Computed density, mean nearest-neighbour distance and formation energy for crystals of four elements

The table below lists the density, mean nearest-neighbour distance and formation energy of 17 crystals of four elements, all calculated with PET-OMat-S in UPET 0.3.1.

| crystal | structure | density (g/cm³) | mean nearest-neighbour distance (Å) | formation energy (eV/atom) |
|---|---|---|---|---|
| GdZnHgPt | F-43m | 12.47 | 2.9904 | -0.521 |
| ZnCdHgSe3 | C222 | 6.09 | 2.5995 | -0.493 |
| MnFe2CoPt2 | P4/mmm | 12.65 | 2.5796 | -0.191 |
| Pb2BiAsS6 | C2/m | 5.91 | 2.5756 | -0.120 |
| AlGa3Bi2As2 | Cm | 5.88 | 2.5715 | -0.115 |
| ZnFeCoSi | F-43m | 7.17 | 2.5024 | 0.012 |
| Fe3Co2Ni6Pt | Pm | 10.02 | 2.4803 | -0.059 |
| Ti3Ga2Pt3B | Amm2 | 11.06 | 2.4590 | -0.560 |
| Fe4Co2SiGe | P-4m2 | 8.07 | 2.4438 | -0.268 |
| Pt3IrSi3Ge | Pm | 12.57 | 2.4364 | -0.631 |
| ZrAlInC | P-6m2 | 5.98 | 2.4193 | -0.283 |
| InCd2CuS4 | I-42m | 4.63 | 2.4173 | -0.562 |
| Ti3V3Al2C4 | P3m1 | 4.63 | 2.1861 | -0.679 |
| Rb2MgZnH6 | Fm-3m | 3.34 | 2.1454 | -0.126 |
| Ga6AsP3N2 | P1 | 4.81 | 2.1318 | -0.336 |
| AlBPN | I2_12_12_1 | 3.00 | 1.8188 | -0.449 |
| SiGeSnN4 | Pm | 4.91 | 1.8171 | -0.258 |

The mean nearest-neighbour distance ranges from 1.8171 Å for SiGeSnN4 to 2.9904 Å for GdZnHgPt. Crystals with a higher density tend to have a larger mean nearest-neighbour distance as well, although the trend is not without exceptions. The trend does not hold for Pt3IrSi3Ge and ZnCdHgSe3. With 12.57 g/cm³, Pt3IrSi3Ge has the higher density (against 6.09 g/cm³ for ZnCdHgSe3), but its mean nearest-neighbour distance is smaller: 2.4364 Å against 2.5995 Å.